Using Quantum ESPRESSO 7.5 with PBE, we computed the surface energy, electron affinity, ionisation energy and minimum direct gap for a set of 14 films with (100) faces, listed in the table that follows.

```
crystal,crystal structure,film,surface energy (J/m²),electron affinity (eV),ionisation energy (eV),minimum direct gap (eV)
Mg3Zn2O5(100),C2/m,8.7 Å,2.3,4.0,4.254,0.24
BaCaZr2O6(100),Imm2,8.9 Å,1.0,2.3,5.853,3.55
Sr2ZrHfO6(100),I4/m,5.8 Å,1.0,1.8,5.287,3.66
SrCaTi2O6(100),I-42m,8.2 Å,0.9,3.6,6.077,2.43
Al2Ga3AsP4(100),Imm2,5.9 Å,0.8,4.9,5.475,0.79
Mg6SiGe2(100),Immm,4.5 Å,0.7,3.4,3.764,0.36
MgGeO3(100),C2/m,11.6 Å,0.6,5.0,6.804,1.77
Ga5AsP4(100),Imm2,3.9 Å,0.5,3.7,5.516,1.86
Ga2In3As2P3(100),Imm2,4.1 Å,0.4,3.9,5.135,1.22
BaClF(100),P4/nmm,11.1 Å,0.4,1.2,6.125,4.90
Zn3Cd2TeSe4(100),Imm2,6.3 Å,0.3,4.0,5.444,1.46
Na3PSe4(100),P-42_1c,18.4 Å,0.2,4.1,5.357,1.29
ZnHg4Te5(100),I-4m2,4.6 Å,0.1,3.8,5.074,1.29
LiNO2(100),Imm2,9.9 Å,0.0,3.8,6.367,2.69
```

There is a general tendency for a larger minimum direct gap to come with a higher ionisation energy, with some exceptions. An exception to this trend shows up with MgGeO3(100) and Sr2ZrHfO6(100). Although MgGeO3(100) has the higher ionisation energy of the two (6.804 eV against 5.287 eV), its minimum direct gap is smaller, at 1.77 eV against 3.66 eV. The same happens with Al2Ga3AsP4(100) and ZnHg4Te5(100). Although Al2Ga3AsP4(100) has the higher ionisation energy of the two (5.475 eV versus 5.074 eV), its minimum direct gap is smaller, with 0.79 eV for Al2Ga3AsP4(100) against 1.29 eV for ZnHg4Te5(100).